# Calculated density, effective electron mass and mean nearest-neighbour distance for crystals that contain niobium

Recorded below are the density, effective electron mass and mean nearest-neighbour distance of 7 crystals that contain niobium. Every value was calculated with r2SCAN using VASP.

| crystal | structure | density (g/cm³) | electron mass (mₑ) | mean nearest-neighbour distance (Å) |
|---|---|---|---|---|
| Sc2NbPb4BiO12 | Pmm2 | 8.23 | 0.517 | 2.08 |
| Nb4Co4Si3Ge | P-43m | 7.17 | 0.243 | 2.42 |
| Nb2PbO6 | P-31m | 6.23 | 1.087 | 2.05 |
| RbNbN2 | R-3m | 5.86 | 0.502 | 2.32 |
| LaYNb2O8 | P2 | 5.77 | 1.884 | 1.98 |
| K2NbSbO6 | Fm-3m | 5.06 | 0.338 | 2.16 |
| K3Ta2NbB2O12 | Amm2 | 4.96 | 0.650 | 1.84 |

No crystal in the table exceeds Nb4Co4Si3Ge in mean nearest-neighbour distance (2.42 Å), and none falls below K3Ta2NbB2O12 (1.84 Å). On the whole, the effective electron mass is smaller where the mean nearest-neighbour distance is larger. A departure from this is found for Nb2PbO6 and K3Ta2NbB2O12. Although the mean nearest-neighbour distance of Nb2PbO6 is larger (2.05 Å versus 1.84 Å), its effective electron mass is larger (1.087 mₑ versus 0.650 mₑ).